The table lists ionisation energy, minimum direct gap and electron affinity for 11 sheets that contain selenium. All values were calculated with HSE06+D3(BJ) in VASP 6.6.1. The calculations start from structures that had already been relaxed with PBE+D3(BJ).

```
crystal           form  ionisation energy (eV)  minimum direct gap (eV)  electron affinity (eV)
Sb2Te2Se  single layer                    5.12                    1.257                   4.137
Sb2Se3        3 layers                    5.24                    0.382                   4.900
As2Se3        2 layers                    5.37                    0.915                   4.517
GaSe          2 layers                    5.93                    2.426                   3.554
InSe          2 layers                    6.06                    1.873                   4.254
GaInSe2       2 layers                    6.07                    1.840                   4.272
GeAsSe        3 layers                    6.09                    2.426                   3.740
GeSn2Se6  single layer                    6.34                    0.998                   5.337
Bi2Se2S   single layer                    6.42                    1.791                   4.864
SnSeS         2 layers                    6.57                    1.687                   5.088
Al2SeS    single layer                    6.61                    3.524                   3.736
```

The largest minimum direct gap in the table is that of Al2SeS, 3.524 eV. The smallest is that of Sb2Se3, 0.382 eV. Crystals with a larger electron affinity mostly have a smaller minimum direct gap. Compare SnSeS with As2Se3. The electron affinity is 5.088 eV for SnSeS and 4.517 eV for As2Se3, so it is larger for SnSeS. The minimum direct gap is 1.687 eV for SnSeS and 0.915 eV for As2Se3, which is larger for SnSeS. The 3 crystals that contain sulfur have a mean minimum direct gap of 2.334 eV. The other crystals have a mean minimum direct gap of 1.515 eV.